### Crystals of three elements, mean nearest-neighbour distance and minimum direct gap from calculation

For 16 crystals of three elements, mean nearest-neighbour distance and minimum direct gap were computed at the rev-vdW-DF2 level using CP2K 2026.2 and are summarized in the table. The mean atomic mass is not a calculated quantity. It follows directly from the chemical formula.

| crystal | structure | mean nearest-neighbour distance (Å) | minimum direct gap (eV) | mean atomic mass (u) |
|---|---|---|---|---|
| Ge2Sb2Te5 | P-3m1 | 3.0385 | 0.380 | 114 |
| Zn3CdTe4 | P-43m | 2.7105 | 0.830 | 102 |
| Sr2ZnAs2 | I4/mmm | 2.6369 | 0.503 | 78 |
| HfSeS | P-3m1 | 2.6124 | 0.953 | 97 |
| Na3SbS4 | I-43m | 2.5942 | 1.681 | 40 |
| ZrPtS4 | P2/m | 2.4630 | 0.827 | 69 |
| AlInP2 | R3m | 2.4247 | 1.342 | 51 |
| WMoS4 | Pm | 2.4182 | 1.614 | 68 |
| SiSeS | P3m1 | 2.3947 | 1.410 | 46 |
| LiGaS2 | I-42d | 2.3368 | 2.750 | 35 |
| LuGaO3 | R3m | 2.0905 | 1.202 | 59 |
| B2SbP | R3m | 2.0444 | 1.393 | 44 |
| SiGe3C4 | P3m1 | 1.8515 | 1.355 | 37 |
| WMoO6 | Pmc2_1 | 1.7846 | 2.169 | 47 |
| Li2SiO3 | Cmc2_1 | 1.7326 | 5.445 | 15 |
| TiSi2O6 | C2 | 1.6527 | 4.304 | 22 |

The largest mean nearest-neighbour distance is found for Ge2Sb2Te5, the smallest mean nearest-neighbour distance for TiSi2O6. The data show a general trend of mean atomic mass rising with mean nearest-neighbour distance. Na3SbS4 deviates from this trend: its mean nearest-neighbour distance (2.5942 Å) exceeds that of LuGaO3 (2.0905 Å), yet its mean atomic mass (40 u) is lower than that of LuGaO3 (59 u). A further deviation occurs for LiGaS2 and WMoO6. With mean nearest-neighbour distance values of 2.3368 Å and 1.7846 Å, LiGaS2 has the larger mean nearest-neighbour distance, yet its mean atomic mass (35 u) is lower than that of WMoO6 (47 u). HfSeS and Na3SbS4 have nearly equal mean nearest-neighbour distance (2.6124 Å and 2.5942 Å) but clearly different mean atomic mass (97 u and 40 u).